The table lists gap between filled and empty levels and defect formation energy for 8 point defects in crystals that contain bromine, all calculated with PBEsol in GPAW.

| crystal | crystal structure | defect | gap between filled and empty levels (eV) | defect formation energy (eV) |
|---|---|---|---|---|
| Na2BrCl | P4/mmm | Li interstitial, cell of 33 atoms | 0.000 | 1.446 |
| CsGeIBr2 | Amm2 | Br-on-I antisite, cell of 30 atoms | 0.454 | -0.383 |
| InBiBr6 | – | Bi-on-In antisite, sheet, cell of 32 atoms | 2.964 | 0.354 |
| BaBr2 | Pnma | Ba interstitial, cell of 25 atoms | 0.071 | 9.848 |
| RbSn2AsBr2 | P-6m2 | Rb interstitial, cell of 25 atoms | 0.000 | -0.719 |
| Bi2BrClO2 | – | Br-on-Cl antisite, sheet, cell of 24 atoms | 2.615 | 0.245 |
| CsBr | CsCl type | Cs vacancy, cell of 31 atoms | 0.000 | 0.643 |
| Cs2Mg2I3Br3 | P-6m2 | Mg vacancy, cell of 29 atoms | 0.000 | 5.014 |

Looking at the defect formation energy alone, the range runs from -0.719 eV for the Rb interstitial in RbSn2AsBr2 to 9.848 eV for the Ba interstitial in BaBr2. Across the table, the gap between filled and empty levels and the defect formation energy vary without a clear connection. Defect energies are given for neutral defects, with atoms exchanged with the pure elements.